### Calculated volume per atom and density of crystals with the bcc structure

Using VASP with RPBE, we obtained the volume per atom and density of 7 crystals with the bcc structure, listed below.

| crystal | volume per atom (Å³) | density (g/cm³) |
|---|---|---|
| Ru | 14.4 | 11.6 |
| Rh | 14.8 | 11.6 |
| Pb | 33.2 | 10.4 |
| B | 6.2 | 2.9 |
| Na | 39.3 | 1.0 |
| Be | 8.0 | 1.9 |
| Ir | 15.3 | 20.9 |

In this table, the density and the volume per atom show no clear relation. The density follows from the mean atomic mass in u divided by the volume per atom in Å³, times 1.6605 for g/cm³. At the two ends of the density range sit Ir, with 20.9 g/cm³, and Na, with 1.0 g/cm³.